The following table gives calculated values for the surface energy and mean nearest-neighbour distance of 14 films with (11-20) faces. All values come from PBE calculations performed in SIESTA 5.4.2.

```json
[
  {"crystal": "ZnO(11-20)", "crystal structure": "wurtzite", "film": "6.6 Å", "surface energy (J/m²)": 1.12, "mean nearest-neighbour distance (Å)": 1.9323},
  {"crystal": "Ti2O(11-20)", "crystal structure": "CdI2 type", "film": "6.0 Å", "surface energy (J/m²)": 2.33, "mean nearest-neighbour distance (Å)": 2.0377},
  {"crystal": "MoN(11-20)", "crystal structure": "WC type", "film": "7.2 Å", "surface energy (J/m²)": 2.04, "mean nearest-neighbour distance (Å)": 2.1268},
  {"crystal": "TaN(11-20)", "crystal structure": "WC type", "film": "7.3 Å", "surface energy (J/m²)": 3.21, "mean nearest-neighbour distance (Å)": 2.1547},
  {"crystal": "NaBeAs(11-20)", "crystal structure": "P6_3/mmc", "film": "9.6 Å", "surface energy (J/m²)": 0.99, "mean nearest-neighbour distance (Å)": 2.4016},
  {"crystal": "NiCuRu2(11-20)", "crystal structure": "R-3m", "film": "3.9 Å", "surface energy (J/m²)": 2.63, "mean nearest-neighbour distance (Å)": 2.4625},
  {"crystal": "PtTeSe(11-20)", "crystal structure": "P3m1", "film": "5.9 Å", "surface energy (J/m²)": 0.72, "mean nearest-neighbour distance (Å)": 2.5726},
  {"crystal": "IrTe2(11-20)", "crystal structure": "CdI2 type", "film": "9.8 Å", "surface energy (J/m²)": 0.88, "mean nearest-neighbour distance (Å)": 2.6200},
  {"crystal": "BaGaCu2(11-20)", "crystal structure": "R-3m", "film": "6.5 Å", "surface energy (J/m²)": 0.91, "mean nearest-neighbour distance (Å)": 2.6939},
  {"crystal": "LiCuPb(11-20)", "crystal structure": "P6_3/mmc", "film": "7.0 Å", "surface energy (J/m²)": 0.74, "mean nearest-neighbour distance (Å)": 2.7756},
  {"crystal": "In2SbAs(11-20)", "crystal structure": "R-3m", "film": "6.2 Å", "surface energy (J/m²)": 0.50, "mean nearest-neighbour distance (Å)": 2.8551},
  {"crystal": "CsNaCl2(11-20)", "crystal structure": "R-3m", "film": "8.9 Å", "surface energy (J/m²)": 0.19, "mean nearest-neighbour distance (Å)": 2.8814},
  {"crystal": "CaMg2Bi2(11-20)", "crystal structure": "P-3m1", "film": "7.1 Å", "surface energy (J/m²)": 0.60, "mean nearest-neighbour distance (Å)": 2.9991},
  {"crystal": "Bi(11-20)", "crystal structure": "R-3m", "film": "9.2 Å", "surface energy (J/m²)": 0.34, "mean nearest-neighbour distance (Å)": 3.0869}
]
```

Of all the entries, Bi(11-20) shows the largest mean nearest-neighbour distance (3.0869 Å) and ZnO(11-20) the smallest (1.9323 Å). A higher surface energy is usually accompanied by a smaller mean nearest-neighbour distance in this table. An exception is TaN(11-20) compared with ZnO(11-20). Its surface energy is higher: 3.21 J/m² versus 1.12 J/m². Its mean nearest-neighbour distance is larger: 2.1547 Å versus 1.9323 Å.